Calculations with PBE, run in VASP, supplied the bulk modulus, longitudinal speed of sound, lattice parameter a and density of states near the Fermi level of the 6 crystals of the CsCl type that contain ruthenium collected in the table below.

| crystal | bulk modulus (GPa) | longitudinal speed of sound (km/s) | a (Å) | DOS within 0.2 eV of the Fermi level (states/eV per atom) |
|---|---|---|---|---|
| ZrRu | 183.29 | 5.6 | 3.270 | 0.30 |
| HfRu | 198.68 | 4.9 | 3.241 | 0.23 |
| AlRu | 204.84 | 6.7 | 3.003 | 0.81 |
| MnRu | 210.02 | 6.0 | 2.991 | 0.62 |
| TiRu | 214.58 | 6.5 | 3.080 | 0.26 |
| FeRu | 216.11 | 5.8 | 2.954 | 1.39 |

The highest bulk modulus in the table belongs to FeRu, at 216.11 GPa, while ZrRu sits at the other end with 183.29 GPa. The bulk modulus and the lattice parameter a tend to pull in opposite directions: where the bulk modulus is higher, the lattice parameter a is usually smaller. The comparison between TiRu and AlRu breaks the pattern. The bulk modulus is 214.58 GPa for TiRu and 204.84 GPa for AlRu, but the lattice parameter a of TiRu, 3.080 Å, is larger than the 3.003 Å found for AlRu.